Mean nearest-neighbour distance and surface energy: results for films with (010) faces

This table holds mean nearest-neighbour distance and surface energy for 10 films with (010) faces. The calculations used CHGNet 0.3.0 as implemented in the chgnet package.

| crystal | crystal structure | film | mean nearest-neighbour distance (Å) | surface energy (J/m²) |
|---|---|---|---|---|
| WMo(010) | Cmmm | 8.9 Å | 2.6874 | 2.075 |
| AlCo(010) | C2/m | 7.7 Å | 2.4219 | 1.740 |
| FeNiB2(010) | Amm2 | 5.7 Å | 1.9387 | 1.568 |
| NiSi(010) | Pnma | 5.1 Å | 2.2625 | 1.409 |
| NbMnP(010) | Pnma | 5.4 Å | 2.3220 | 1.184 |
| Na2CoSnO4(010) | C2/m | 4.7 Å | 2.0629 | 0.754 |
| Al6Sb3As2P(010) | Cm | 18.7 Å | 2.4673 | 0.341 |
| TiNbO4(010) | Cmmm | 13.6 Å | 1.9450 | 0.326 |
| Ga(010) | Cmce | 3.9 Å | 2.6986 | 0.306 |
| CsO(010) | Immm | 9.5 Å | 2.1997 | 0.063 |

In surface energy, CsO(010) sits at the bottom with 0.063 J/m². WMo(010) sits at the top with 2.075 J/m². We see no clear link between the mean nearest-neighbour distance and the surface energy here. WMo(010) and Ga(010) match closely in mean nearest-neighbour distance, at 2.6874 Å and 2.6986 Å. In surface energy they differ clearly, at 2.075 J/m² and 0.306 J/m².